**Calculated change in volume per atom and distance to the site's neighbours of point defects in crystals that contain gold**

Calculations with PET-OMat-S, run in UPET 0.3.1, provide the change in volume per atom and distance to the site's neighbours of the 14 point defects in crystals that contain gold below.

```
crystal     crystal structure                                                             defect  change in volume (%)  mean distance to neighbours (Å)
Au2Pb             cubic Laves                                         In-doped, cell of 24 atoms                   1.2                             2.84
Li2AuP               P6_3/mmc                                                           12.5% Mg                   0.7                             2.56
Au5Sn                     R32                                                             25% Pt                  −2.1                             2.93
Au3Pt4                   R-3m                                                           6.25% Pd                  −0.1                             2.84
MgAuPd6                P4/mmm                                         Ag-doped, cell of 32 atoms                   0.5                             2.84
Au2P3                    C2/m                                         As-doped, cell of 30 atoms                   0.9                             2.38
AuBr                     Fddd  Se-doped, +2% biaxial strain in the (110) plane, cell of 32 atoms                  −1.1                             2.37
NbAu2                  P6/mmm                                                           3.12% Pt                  −0.2                             2.86
InAu2Sb                  Pmmn                                                             25% Pb                   1.6                             3.03
MgTiAu2Ge2                R3m                                                           12.5% Sb                   1.8                             2.77
AuPtSn2                 P-3m1                                         Ga-doped, cell of 36 atoms                  −0.8                             2.76
LiAuO                  I4/mmm                                                             25% Pb                  16.1                             2.53
Fe2Ni2CuAu                 Pm                                                           16.7% Zn                  −1.2                             2.61
Cu5AuSn2                 Amm2                                                             25% As                  −1.6                             2.81
```

No crystal here exceeds LiAuO with 25% Pb in change in volume per atom (16.1 %), and none falls below Au5Sn with 25% Pt (−2.1 %). Knowing the change in volume per atom of a crystal here says little about its distance to the site's neighbours.